The table gives formation energy and volume per atom of 16 crystals that contain hafnium. These are calculated values, obtained with rVV10 in the unnamed plane-wave code.

| crystal | structure | formation energy (eV/atom) | volume per atom (Å³) |
|---|---|---|---|
| HfMoTe2Se2 | P3m1 | −0.542 | 26.018 |
| Hf3WTe3Se5 | P3m1 | −0.710 | 26.482 |
| HfTi2GeSe8 | Pmm2 | −0.756 | 25.247 |
| HfTiSe6 | Pm | −0.863 | 23.115 |
| Hf2Te3S | C2/m | −0.967 | 30.619 |
| ZrHfSe6 | P-1 | −0.991 | 24.604 |
| HfPtS4 | P2/m | −1.002 | 21.083 |
| Hf3TaTeSe7 | P3m1 | −1.045 | 25.605 |
| HfTiSe4 | C2/m | −1.165 | 24.177 |
| Zr2HfTe2Se2S2 | C2 | −1.257 | 27.555 |
| HfTaNb2S8 | C2/m | −1.271 | 20.531 |
| Hf2TiSe4S2 | C2/m | −1.339 | 23.777 |
| Hf3TiSe3S5 | P3m1 | −1.473 | 23.109 |
| Hf3SeS5 | R3 | −1.627 | 23.294 |
| Sr2HfNbO6 | P4/mmm | −3.265 | 13.973 |
| Ba3HfTi2O9 | Cmm2 | −3.420 | 13.919 |

Crystals with a larger volume per atom mostly have a higher formation energy as well. Zr2HfTe2Se2S2 and HfTiSe6 go against this. Zr2HfTe2Se2S2 has the larger volume per atom (27.555 Å³ against 23.115 Å³), yet its formation energy is lower: −1.257 eV/atom against −0.863 eV/atom. Mean formation energy: −1.070 eV/atom for the 11 crystals that contain selenium, −1.985 eV/atom for the rest. HfMoTe2Se2 has the highest formation energy in the table, at −0.542 eV/atom. Ba3HfTi2O9 has the lowest, at −3.420 eV/atom.